The following table reports calculated surface energy, work function and density of states near the Fermi level for 16 films with (110) faces, obtained with PBEsol in SIESTA.

```json
[
  {"crystal": "MoB4(110)", "crystal structure": "Immm", "film": "7.6 Å", "surface energy (J/m²)": 2.523, "work function (eV)": 5.0, "DOS within 0.2 eV of the Fermi level (states/eV per atom)": 0.26},
  {"crystal": "MgPd(110)", "crystal structure": "CsCl type", "film": "11.3 Å", "surface energy (J/m²)": 1.361, "work function (eV)": 3.8, "DOS within 0.2 eV of the Fermi level (states/eV per atom)": 0.39},
  {"crystal": "LiAg2Sn(110)", "crystal structure": "Heusler", "film": "6.9 Å", "surface energy (J/m²)": 0.942, "work function (eV)": 4.1, "DOS within 0.2 eV of the Fermi level (states/eV per atom)": 0.40},
  {"crystal": "TaNbP2(110)", "crystal structure": "Pmm2", "film": "8.2 Å", "surface energy (J/m²)": 2.635, "work function (eV)": 4.0, "DOS within 0.2 eV of the Fermi level (states/eV per atom)": 0.40},
  {"crystal": "TiN(110)", "crystal structure": "rock salt", "film": "4.5 Å", "surface energy (J/m²)": 3.302, "work function (eV)": 3.0, "DOS within 0.2 eV of the Fermi level (states/eV per atom)": 0.53},
  {"crystal": "HgPtSn(110)", "crystal structure": "half-Heusler", "film": "6.8 Å", "surface energy (J/m²)": 1.043, "work function (eV)": 4.4, "DOS within 0.2 eV of the Fermi level (states/eV per atom)": 0.57},
  {"crystal": "LiMg(110)", "crystal structure": "CsCl type", "film": "4.8 Å", "surface energy (J/m²)": 0.726, "work function (eV)": 2.7, "DOS within 0.2 eV of the Fermi level (states/eV per atom)": 0.59},
  {"crystal": "ScAlCdAg(110)", "crystal structure": "F-43m", "film": "7.0 Å", "surface energy (J/m²)": 1.266, "work function (eV)": 3.9, "DOS within 0.2 eV of the Fermi level (states/eV per atom)": 0.59},
  {"crystal": "Al4CoPtRu2(110)", "crystal structure": "P4/mmm", "film": "10.5 Å", "surface energy (J/m²)": 2.340, "work function (eV)": 4.8, "DOS within 0.2 eV of the Fermi level (states/eV per atom)": 0.63},
  {"crystal": "AlCo(110)", "crystal structure": "CsCl type", "film": "8.0 Å", "surface energy (J/m²)": 2.558, "work function (eV)": 4.8, "DOS within 0.2 eV of the Fermi level (states/eV per atom)": 0.73},
  {"crystal": "Ta2AlCu(110)", "crystal structure": "Pmmm", "film": "9.2 Å", "surface energy (J/m²)": 2.464, "work function (eV)": 4.5, "DOS within 0.2 eV of the Fermi level (states/eV per atom)": 0.79},
  {"crystal": "FeCo2Si(110)", "crystal structure": "Heusler", "film": "3.9 Å", "surface energy (J/m²)": 2.553, "work function (eV)": 4.7, "DOS within 0.2 eV of the Fermi level (states/eV per atom)": 0.81},
  {"crystal": "LaAg2(110)", "crystal structure": "Imma", "film": "8.0 Å", "surface energy (J/m²)": 1.292, "work function (eV)": 2.9, "DOS within 0.2 eV of the Fermi level (states/eV per atom)": 0.90},
  {"crystal": "RhPb(110)", "crystal structure": "CsCl type", "film": "4.7 Å", "surface energy (J/m²)": 0.658, "work function (eV)": 4.3, "DOS within 0.2 eV of the Fermi level (states/eV per atom)": 0.91},
  {"crystal": "Ta2CoRu(110)", "crystal structure": "P4/mmm", "film": "8.5 Å", "surface energy (J/m²)": 2.592, "work function (eV)": 4.2, "DOS within 0.2 eV of the Fermi level (states/eV per atom)": 0.93},
  {"crystal": "Nb(110)", "crystal structure": "bcc", "film": "18.5 Å", "surface energy (J/m²)": 2.403, "work function (eV)": 4.2, "DOS within 0.2 eV of the Fermi level (states/eV per atom)": 1.33}
]
```

Across the crystals listed, the surface energy gives no reliable indication of the work function. Of all entries, the surface energy is highest for TiN(110), at 3.302 J/m², and lowest for RhPb(110), at 0.658 J/m².